Computed minimum direct gaps for crystals that contain magnesium

The minimum direct gaps shown here for 9 crystals that contain magnesium come from r2SCAN+rVV10 calculations run in VASP 6.6.1. These calculations start from structures that were relaxed with PBE beforehand. No calculation is needed for the mean atomic mass, since the formula fixes it.

| crystal | minimum direct gap (eV) | mean atomic mass (u) |
|---|---|---|
| MgO (rock salt) | 5.314 | 20 |
| LiMg6GaO8 (P4/mmm) | 3.490 | 22 |
| MgS (rock salt) | 4.480 | 28 |
| MgSiP2 (Pna2_1) | 2.240 | 29 |
| Sr2MgB2O6 (C2/m) | 5.193 | 29 |
| Ba3Mg2ZnB3O9F3 (R3) | 4.441 | 36 |
| La2MgO4 (I4/mmm) | 2.991 | 52 |
| MgCd2SnO4 (Pmm2) | 1.958 | 54 |
| Mg2HgTe3 (Imm2) | 1.520 | 105 |

- The mean atomic mass and the minimum direct gap mostly move in opposite directions, so a higher mean atomic mass usually means a smaller minimum direct gap.
- Not every pair fits. The mean atomic mass of Sr2MgB2O6 is higher than that of LiMg6GaO8 (29 u against 22 u), and still the minimum direct gap of Sr2MgB2O6 is larger (5.193 eV against 3.490 eV).
- Among these, MgO has the largest minimum direct gap (5.314 eV) and Mg2HgTe3 has the smallest minimum direct gap (1.520 eV).